Computed band gap and effective electron mass across crystals of four elements

We ran r2SCAN+D4 calculations in VASP 6.6.1 for 6 crystals of four elements, and the table shows the resulting band gap and effective electron mass. Structure relaxation was done in an earlier step, using PBE. The mean atomic mass column needs no calculation of its own, since the formula fixes it.

```
crystal	band gap (eV)	mean atomic mass (u)	electron mass (mₑ)
Na2Li2TeSe3 (P3m1)	0.368	53.0	0.267
Na2Li2Se3O (P3m1)	0.446	39.1	0.415
MgZnCd2O4 (P3m1)	0.761	47.3	0.171
Mg4Te2SeS (P4mm)	1.522	57.9	0.286
SiSbAsO7 (P6_3)	2.667	33.7	0.509
BaSrCl2F2 (Imma)	6.220	55.6	0.571
```

Crystals with a larger band gap tend to have a larger effective electron mass as well, though not in every case. The trend does not hold for MgZnCd2O4 and Na2Li2TeSe3. MgZnCd2O4 has a larger band gap than Na2Li2TeSe3 (0.761 eV and 0.368 eV). Its effective electron mass of 0.171 mₑ is still smaller than the 0.267 mₑ of Na2Li2TeSe3. Of all entries, MgZnCd2O4 has the smallest effective electron mass and BaSrCl2F2 the largest, at 0.171 mₑ and 0.571 mₑ respectively.